### Calculated effective electron mass and formation energy of crystals of space group P3m1 that contain sulfur

Using PBE+D3(BJ) as implemented in GPAW 26.7.0, we obtain the effective electron mass and formation energy of 10 crystals of space group P3m1 that contain sulfur, shown in the table.

| crystal | electron mass (mₑ) | formation energy (eV/atom) |
|---|---|---|
| In8Se7S | 0.07 | -0.50 |
| Al2Tl2Se3S | 0.10 | -0.41 |
| Ga8Te2Se3S3 | 0.12 | -0.53 |
| Sn5Se2S8 | 0.38 | -0.51 |
| Sn5SeS9 | 0.39 | -0.53 |
| W2TeS3 | 0.43 | -0.69 |
| HfSnSe2S2 | 0.49 | -0.98 |
| ZrSeS | 0.51 | -1.52 |
| Zr2HfSeS5 | 0.57 | -1.64 |
| Mo2SeS3 | 0.57 | -0.93 |

Of all crystals listed, Al2Tl2Se3S shows the highest formation energy, at -0.41 eV/atom, while Zr2HfSeS5 shows the lowest, at -1.64 eV/atom. The data show a broad trend in which the effective electron mass is smaller where the formation energy is higher. The tendency does not hold for Mo2SeS3 and ZrSeS. With a formation energy of -0.93 eV/atom, Mo2SeS3 exceeds ZrSeS (-1.52 eV/atom) in this respect, but its effective electron mass of 0.57 mₑ is larger than that of ZrSeS, which is 0.51 mₑ.